Calculated volume per atom and effective hole mass for crystals that contain beryllium

This log entry collects the volume per atom and effective hole mass of 13 crystals that contain beryllium, calculated at the PBEsol level in Quantum ESPRESSO.

```
crystal     structure  volume per atom (Å³)  hole mass (mₑ)
BeAg2SiO4          Pc                11.085             2.7
ZnBe6CdO8        Imm2                 8.882             1.3
Be4SO3           Imma                 8.912             0.8
Be4CdSe3S2      I-4m2                17.622             0.7
Be2CdN2         P-3m1                 8.856             0.6
BeS          P4_2/mnm                14.816             0.6
BePb3SeS3         R3m                27.363             0.6
Zn2BeS3          Imm2                17.355             0.5
Zn2BeSeS2       I-4m2                18.369             0.4
MgBe3Te4        P-43m                24.721             0.3
Be2TeSe         P-4m2                19.397             0.3
Be4Te3Se        P-4m2                20.735             0.3
ZnBeHgTe3        P3m1                28.078             0.1
```

On the whole, volume per atom and effective hole mass move in opposite directions. Where the volume per atom is larger, the effective hole mass is mostly smaller. An exception is BeAg2SiO4 against Be2CdN2. Its volume per atom is larger (11.085 Å³ against 8.856 Å³), yet its effective hole mass is larger (2.7 mₑ against 0.6 mₑ). Also off the trend are BePb3SeS3 and Zn2BeSeS2. The volume per atom of BePb3SeS3 is larger (27.363 Å³ against 18.369 Å³), while its effective hole mass is larger than that of Zn2BeSeS2 (0.6 mₑ against 0.4 mₑ). Of all entries, BeAg2SiO4 comes out with the largest effective hole mass (2.7 mₑ) and ZnBeHgTe3 with the smallest effective hole mass (0.1 mₑ).